Below you'll find band gaps for 14 crystals of space group P-1. These are calculated values. I used VASP with LAK. Before these runs, the structures were relaxed with a different method, PBEsol. The mean atomic mass isn't a calculated result. It follows from the formula. These calculations do not show whether all of these crystals can be made. Some exist only on paper.

| crystal | mean atomic mass (u) | band gap (eV) |
|---|---|---|
| Li2TiZnH8 | 11.3 | 1.80 |
| La2FeCoO6 | 48.9 | 1.55 |
| Ta4S5O5 | 68.9 | 0.00 |
| Na4SiO4 | 20.4 | 3.84 |
| Li4Sc2BiSbS8 | 44.1 | 1.47 |
| ScTaO4 | 48.3 | 4.12 |
| LiBeBO3 | 12.5 | 7.15 |
| Ge2Sb2Te5 | 114.1 | 0.00 |
| Nb4S5O5 | 43.7 | 0.00 |
| KBaNaSnO4 | 47.8 | 1.97 |
| HfTaW2O8 | 71.3 | 0.00 |
| HfTa2WO8 | 71.0 | 0.00 |
| Na4TiO4 | 22.6 | 3.85 |
| MnCuO2 | 37.6 | 0.94 |

The mean band gap is 3.47 eV for the 3 crystals that contain lithium. For all others it is 1.48 eV. If you sort by mean atomic mass, the band gap mostly drops as you go. A higher mean atomic mass tends to mean a smaller band gap. La2FeCoO6 and Nb4S5O5 go against this. La2FeCoO6 has the higher mean atomic mass of the two (48.9 u against 43.7 u), but its band gap is larger: 1.55 eV against 0.00 eV. Another case is ScTaO4 against Li2TiZnH8. With 48.3 u against 11.3 u, ScTaO4 has the higher mean atomic mass. Even so, its band gap is larger: 4.12 eV for ScTaO4 and 1.80 eV for Li2TiZnH8.